The table below lists the linear thermal expansion coefficient at 300 K, Young's modulus and heat capacity at 300 K of 7 crystals of space group P4/mmm that contain hydrogen. All values were calculated with PBEsol in VASP 6.6.1.

| crystal | linear thermal expansion at 300 K (×10⁻⁶/K) | Young's modulus (GPa) | isobaric heat capacity at 300 K (J/(K·mol of atoms)) |
|---|---|---|---|
| K2HCl | 43.0 | 25.61 | 23.95 |
| Cs2HF | 42.8 | 23.96 | 23.13 |
| K2HF | 38.1 | 36.21 | 21.89 |
| Na2HF | 34.4 | 61.85 | 20.46 |
| LuTiH4 | 5.7 | 153.01 | 10.07 |
| HfTiH4 | 5.5 | 98.29 | 9.61 |
| TiNbH4 | 4.5 | 153.22 | 9.43 |

The Young's modulus ranges from 23.96 GPa for Cs2HF to 153.22 GPa for TiNbH4. The Young's modulus mostly runs against the heat capacity at 300 K, so that a higher heat capacity at 300 K tends to come with a lower Young's modulus. Cs2HF and K2HCl are one counterexample. The heat capacity at 300 K of K2HCl (23.95 J/(K·mol of atoms)) is higher than that of Cs2HF (23.13 J/(K·mol of atoms)), but the Young's modulus of K2HCl (25.61 GPa) is higher than that of Cs2HF (23.96 GPa). If only the 3 crystals that contain titanium are considered, the mean Young's modulus is 134.84 GPa. The remaining crystals give a mean of 36.91 GPa.